## Calculated band gaps of crystals that contain oxygen

Listed here are 8 crystals that contain oxygen together with their band gaps. The calculations used PW91 as implemented in SIESTA. The calculations start from structures already relaxed with PBEsol. The mean atomic mass is not a calculated result. It follows from the formula.

```
crystal,structure,band gap (eV),mean atomic mass (u)
SiO2,P4_2/mnm,5.3,20.03
TiSiN2O,Cc,2.5,23.99
Ti2O3,R-3c,0.0,28.75
WMoO6,P4cc,0.7,46.97
HfMoO5,Pm,0.4,50.63
Sr2HfRuO6,I4/m,0.0,55.08
FePbO3,cubic perovskite,0.0,62.21
Ba2SnPbO6,P4/mmm,0.0,69.66
```

On the whole, mean atomic mass runs against band gap: where the band gap is larger, the mean atomic mass tends to be lower. Compare HfMoO5 with Ti2O3. HfMoO5 has the larger band gap, 0.4 eV against 0.0 eV, and still its mean atomic mass of 50.63 u is higher than the 28.75 u of Ti2O3. With PW91, calculated band gaps tend to fall below measured values.